This table holds calculated values of the basal-plane thermal expansion coefficient at 300 K and density of states near the Fermi level for 15 crystals of space group P4/mmm, obtained with PBEsol in VASP.

| crystal | basal-plane thermal expansion coefficient at 300 K (×10⁻⁶/K) | DOS within 0.2 eV of the Fermi level (states/eV per atom) |
|---|---|---|
| TaPt | 8.2 | 0.56 |
| ZrHfC2 | 5.4 | 0.14 |
| HfNbC2 | 5.7 | 0.30 |
| Al2NiRu | 9.5 | 0.35 |
| NbRh | 9.7 | 0.81 |
| ZrTaC2 | 5.8 | 0.29 |
| SrAgO2 | 9.2 | 0.16 |
| ZrTaCN | 5.5 | 0.32 |
| VWSi4 | 6.9 | 0.31 |
| TaAl3 | 11.8 | 0.41 |
| TaNbMo2 | 5.6 | 0.59 |
| NbIr | 7.3 | 0.81 |
| Cd3SnS4 | 20.6 | 0.12 |
| Ta3NbC4 | 5.7 | 0.31 |
| ZrHfB2 | 5.8 | 0.56 |

Cd3SnS4 has the largest basal-plane thermal expansion coefficient at 300 K in the table, 20.6 ×10⁻⁶/K, and ZrHfC2 has the smallest, 5.4 ×10⁻⁶/K. The table shows no clear relation between the density of states near the Fermi level and the basal-plane thermal expansion coefficient at 300 K. For the crystals that contain carbon, 5 in number, the mean basal-plane thermal expansion coefficient at 300 K is 5.6 ×10⁻⁶/K, while the remaining crystals average 9.5 ×10⁻⁶/K.